This page collects 14 crystals of four elements together with their minimum direct gap and volume per atom, which we calculated with PBE using Quantum ESPRESSO.

```
crystal	structure	minimum direct gap (eV)	volume per atom (Å³)
Lu2AlGaO6	R3	3.83	11.3
TaNbH2O6	R3	2.98	9.2
ZrHf2TiO8	Amm2	2.87	11.1
ZrTi2GeO8	P2	2.69	12.2
LaLu2YO6	P4/mmm	2.08	14.6
CaSc2HfO6	P4/mmm	1.79	12.6
Cs6IClO2	P-6m2	1.72	41.2
LaTa2AgO7	I-4m2	1.54	15.2
AlInB2N4	Pm	0.78	10.5
InGe2SbTe5	Cm	0.39	32.8
ZnCd3Te3Se	R3m	0.35	32.9
RbPb2PBr2	P-6m2	0.29	33.5
Zn2Hg3PbS6	P3m1	0.22	25.7
GaIn2AsP2	P3m1	0.21	25.5
```

The volume per atom ranges from 9.2 Å³ for TaNbH2O6 up to 41.2 Å³ for Cs6IClO2. The volume per atom and the minimum direct gap broadly move in opposite directions here, with a larger volume per atom typically paired with a smaller minimum direct gap. One exception to this is Cs6IClO2, which has a larger volume per atom than GaIn2AsP2 (41.2 Å³ against 25.5 Å³), yet its minimum direct gap of 1.72 eV is larger than the 0.21 eV of GaIn2AsP2. The same happens with LaLu2YO6 and AlInB2N4: although the volume per atom of LaLu2YO6 is larger (14.6 Å³ compared with 10.5 Å³), the minimum direct gap of LaLu2YO6 is larger, at 2.08 eV against 0.78 eV for AlInB2N4. Splitting the table helps here: the 8 crystals that contain oxygen reach a mean volume per atom of 15.9 Å³, and the remaining ones 26.8 Å³.